Mean nearest-neighbour distance and density of states near the Fermi level of crystals that contain palladium

We calculate the mean nearest-neighbour distance and density of states near the Fermi level of 12 crystals that contain palladium. We use HSE06 and run the calculations in the unnamed plane-wave code. The table below shows the results. We list the mean atomic mass for comparison. It comes from the formula, not from the calculations.

| crystal | structure | mean atomic mass (u) | mean nearest-neighbour distance (Å) | DOS within 0.2 eV of the Fermi level (states/eV per atom) |
|---|---|---|---|---|
| Ni2Pd2SiGe | P4mm | 71.8 | 2.3355 | 0.12 |
| Cu2Pd | I4/mmm | 77.8 | 2.5330 | 0.18 |
| Zr3Al3Ag2Pd | P-62m | 75.2 | 2.6782 | 0.34 |
| PdPtSi2 | Pmc2_1 | 89.4 | 2.4203 | 0.20 |
| AuPd3 | I4/mmm | 129.1 | 2.7527 | 0.95 |
| NiCuPd2Sn4 | C2/m | 101.2 | 2.6073 | 0.30 |
| La2CuPd | P4/mmm | 111.9 | 3.1853 | 0.82 |
| NiPdSi2 | Pmc2_1 | 55.3 | 2.3226 | 0.22 |
| CoPd2W2Si4 | P3m1 | 83.5 | 2.3802 | 0.39 |
| TaPd | CsCl type | 143.7 | 2.7799 | 1.13 |
| Pd5PtC2 | C2 | 93.9 | 2.0402 | 0.29 |
| Pd5Pt3 | R-3m | 139.7 | 2.7593 | 1.40 |

The table shows a trend. The mean nearest-neighbour distance is usually larger in crystals whose density of states near the Fermi level is higher. An exception is Pd5PtC2 against Cu2Pd. Its density of states near the Fermi level is higher (0.29 states/eV per atom against 0.18 states/eV per atom), yet its mean nearest-neighbour distance is smaller (2.0402 Å against 2.5330 Å). We see the same break with CoPd2W2Si4 and NiCuPd2Sn4. For CoPd2W2Si4, the density of states near the Fermi level is 0.39 states/eV per atom and the mean nearest-neighbour distance is 2.3802 Å. For NiCuPd2Sn4, the density of states near the Fermi level is 0.30 states/eV per atom and the mean nearest-neighbour distance is 2.6073 Å. So CoPd2W2Si4 has the higher density of states near the Fermi level, yet its mean nearest-neighbour distance is smaller. La2CuPd has the largest mean nearest-neighbour distance in the table, at 3.1853 Å. Pd5PtC2 has the smallest, at 2.0402 Å.